The 19 crystals of space group P-4m2 in the table below are compared by their formation energies, which were computed with GPAW at the PBEsol level. It should be said that the mean atomic mass does not come from the calculations but simply from the formula of each crystal.

```
crystal      formation energy (eV/atom)  mean atomic mass (u)
HfGe2Pb                            0.44                   133
GaTlBi2                            0.06                   173
CuBiTe2                            0.01                   132
Hf2TiVMo8                          0.01                   102
YTaGa3Ag3                         −0.14                   100
In3CuP2Te2                        −0.22                    91
MoSnS4                            −0.25                    57
RbK3Bi8                           −0.31                   156
Y2MnIrPb2                         −0.31                   140
CsYCdN2                           −0.41                    72
NiPd2IrGe2                        −0.42                   102
Zn6Te5Se                          −0.44                    92
Zr2InBiTe2                        −0.64                   127
Ca3Zr3In2N2                       −0.82                    65
HfSnS4                            −0.82                    71
NbGe3O8                           −1.75                    37
HfTiO4                            −3.21                    48
ZrHfTi2O8                         −3.21                    41
ZrTiO4                            −3.21                    34
```

The formation energy and the mean atomic mass appear to be linked, since a higher formation energy generally comes with a higher mean atomic mass in this set. When MoSnS4 and Zr2InBiTe2 are compared, the tendency is reversed: MoSnS4 has the higher formation energy, −0.25 eV/atom against −0.64 eV/atom, yet its mean atomic mass is lower, 57 u against 127 u. A mean formation energy of −2.84 eV/atom is found for the 4 crystals that contain oxygen, against −0.28 eV/atom for all the others.